Maximum shift of a host atom, gap between filled and empty levels and maximum atomic spin moment for point defects in crystals that contain lead

This table holds calculated maximum shift of a host atom, gap between filled and empty levels and maximum atomic spin moment of 7 point defects in crystals that contain lead. Method: PBEsol, program: VASP.

```
crystal    crystal structure                                      defect  max. shift of a host atom (Å)  gap between filled and empty levels (eV)  max. spin moment of an atom (μB)
BaPbO3                  Imma                Pb vacancy, cell of 29 atoms                            0.3                                     0.000                              0.47
SnPbTe2                 R-3m         Te-on-Pb antisite, cell of 28 atoms                            0.1                                     0.000                              0.00
ZrTiPb2O6               P4mm  O vacancy (next to 1 Ti), cell of 29 atoms                            0.2                                     0.000                              0.03
MoPbO4                I4_1/a                 O vacancy, cell of 23 atoms                            0.8                                     0.018                              1.27
PbF2                    Pnma   F vacancy (3-fold site), cell of 23 atoms                            0.2                                     0.221                              0.15
PbS                rock salt          S-on-Pb antisite, cell of 32 atoms                            0.3                                     0.000                              0.51
TiFe2PbO6                 R3           Pb interstitial, cell of 41 atoms                            2.0                                     0.000                              3.58
```

Crystals with a larger maximum atomic spin moment mostly have a larger maximum shift of a host atom as well. Mean maximum shift of a host atom: 0.8 Å for the 4 crystals that contain oxygen, 0.2 Å for the rest. Maximum shift of a host atom ranges from 0.1 Å for the Te-on-Pb antisite in SnPbTe2 to 2.0 Å for the Pb interstitial in TiFe2PbO6.